**The maximum atomic spin moments of selected crystals that contain oxygen, as calculated**

For 15 crystals that contain oxygen, we report the maximum atomic spin moments as obtained from calculations with r2SCAN, run in VASP. Structural relaxation was done in a separate, earlier step with PBE+U, and the values here were computed on the resulting structures. The mean atomic mass is included for reference and comes from the formula, not from the calculations.

| crystal | structure | mean atomic mass (u) | max. spin moment of an atom (μB) |
|---|---|---|---|
| K2Ti4Cr2O13 | C2/m | 28 | 2.2 |
| LiV2AgO6 | C2/c | 31 | 0.0 |
| Li2Ni2SnO6 | Cmce | 31 | 0.9 |
| MgCo4O5 | P3m1 | 34 | 2.6 |
| Mn3NiAs2O9 | C2 | 34 | 4.5 |
| GaCoO3 | Cmcm | 35 | 2.7 |
| Sr2CrOF6 | Cc | 36 | 2.2 |
| MnFe6Ge2O9 | I4/mmm | 38 | 4.2 |
| BaNb5VO16 | Amm2 | 40 | 0.0 |
| LuFeMo2O8 | P1 | 46 | 3.7 |
| In2Co2O5 | P6_3/mmc | 48 | 2.7 |
| VMn3Ag4O8 | P2/m | 48 | 3.9 |
| CrAlCd4O7 | P6_3/mmc | 49 | 3.0 |
| CoCuAgO2 | Pnma | 52 | 2.5 |
| NiAg2PtO4 | Pc | 67 | 1.6 |

The mean atomic masses do not follow the maximum atomic spin moments in any clear way across this set. Taken together, the 3 crystals in the table that contain manganese reach a mean maximum atomic spin moment of 4.2 μB, while the others average 2.0 μB.